We look at the minimum direct gaps of 8 crystals of four elements. The numbers are calculated, not measured. The method is PBEsol, and the program is GPAW. The mean atomic mass follows from the formula, not from the calculations.

```json
[
  {"crystal": "YAl2InN4", "structure": "Pmmm", "minimum direct gap (eV)": 1.21, "mean atomic mass (u)": 39.2},
  {"crystal": "Zr2HfTiO8", "structure": "I-4", "minimum direct gap (eV)": 3.50, "mean atomic mass (u)": 44.7},
  {"crystal": "Ca2HfSnO6", "structure": "P4/mmm", "minimum direct gap (eV)": 3.22, "mean atomic mass (u)": 47.3},
  {"crystal": "HfGeSn2N4", "structure": "Cm", "minimum direct gap (eV)": 1.52, "mean atomic mass (u)": 68.1},
  {"crystal": "Mg2AlTlBr8", "structure": "Cmmm", "minimum direct gap (eV)": 1.73, "mean atomic mass (u)": 76.6},
  {"crystal": "Cs2TeBr3Cl3", "structure": "R3m", "minimum direct gap (eV)": 2.47, "mean atomic mass (u)": 82.2},
  {"crystal": "BaBiClO2", "structure": "Cmcm", "minimum direct gap (eV)": 3.22, "mean atomic mass (u)": 82.8},
  {"crystal": "Cs6ZnSnS6", "structure": "Cm", "minimum direct gap (eV)": 1.94, "mean atomic mass (u)": 83.9}
]
```

The minimum direct gap and the mean atomic mass show no clear relation in this table. The range of the minimum direct gap runs from 1.21 eV for YAl2InN4 to 3.50 eV for Zr2HfTiO8. Consider the 3 crystals that contain oxygen. Their minimum direct gap averages 3.31 eV. For all other crystals, the average is 1.77 eV.